For 13 crystals that contain sulfur, we calculated the longitudinal speed of sound and Young's modulus with PET-OMAD-S, using UPET, and gathered the results in the table.

```
crystal       structure  longitudinal speed of sound (km/s)  Young's modulus (GPa)
SrCa4S5            R-3m                               6.119                   94.1
Zn2Cu4SiGeS8         C2                               5.517                   92.1
CuGePS              R3m                               5.456                   96.0
ZnCu3S4           P-43m                               4.871                   44.6
BaSr3S4           Pm-3m                               4.772                   74.1
MgAg2SnS4         I-42m                               4.292                   47.8
RbNbS3             Amm2                               4.218                   50.5
CdSn5S6            C2/m                               4.032                   57.4
BaAgSF           P4/nmm                               3.929                   71.8
Li2Ga2Se3S           Cm                               3.821                   41.2
Mg3CdHgSe4S          Pm                               3.792                   36.5
Al2Ag2Se3S           C2                               3.549                   41.6
Zn2Pb2Te3S           Pm                               2.966                   44.0
```

Crystals with a higher longitudinal speed of sound tend to have a higher Young's modulus as well, though not in every case. The trend does not hold for ZnCu3S4 and BaAgSF. With 4.871 km/s against 3.929 km/s, ZnCu3S4 is the one whose longitudinal speed of sound is higher, but its Young's modulus is lower (44.6 GPa against 71.8 GPa).